### Calculated mean nearest-neighbour distance, density, band gap and lattice parameter b of crystals of space group Ibam

We ran PBE+D3(BJ) calculations in CP2K for 9 crystals of space group Ibam. The table shows the resulting mean nearest-neighbour distance, density, band gap and lattice parameter b.

| crystal | mean nearest-neighbour distance (Å) | density (g/cm³) | band gap (eV) | b (Å) |
|---|---|---|---|---|
| SiS2 | 2.14 | 2.176 | 2.46 | 9.687 |
| Sr2SCl2 | 2.85 | 2.875 | 2.92 | 10.888 |
| GeS2 | 2.25 | 3.026 | 1.48 | 9.229 |
| Sr2SeCl2 | 2.90 | 3.137 | 2.65 | 10.744 |
| Sr2TeCl2 | 2.93 | 3.225 | 2.45 | 10.581 |
| GeSe2 | 2.40 | 4.481 | 0.54 | 9.308 |
| Ca2ZnBi2 | 2.94 | 6.342 | 0.00 | 13.186 |
| Sr2ZnBi2 | 3.02 | 6.547 | 0.00 | 13.789 |
| Ba2ZnBi2 | 3.10 | 6.643 | 0.00 | 14.427 |

The density and the band gap mostly run against each other: a higher density usually means a smaller band gap. Compare Sr2SCl2 and SiS2. Sr2SCl2 has a higher density (2.875 g/cm³, against 2.176 g/cm³ for SiS2), but a larger band gap (2.92 eV, against 2.46 eV). Replacing one element by the next in its group lowers the band gap each time (Sr2SCl2 2.92 eV, Sr2SeCl2 2.65 eV, Sr2TeCl2 2.45 eV). The 3 crystals that contain zinc have a mean band gap of 0.00 eV. For the others, the mean is 2.08 eV.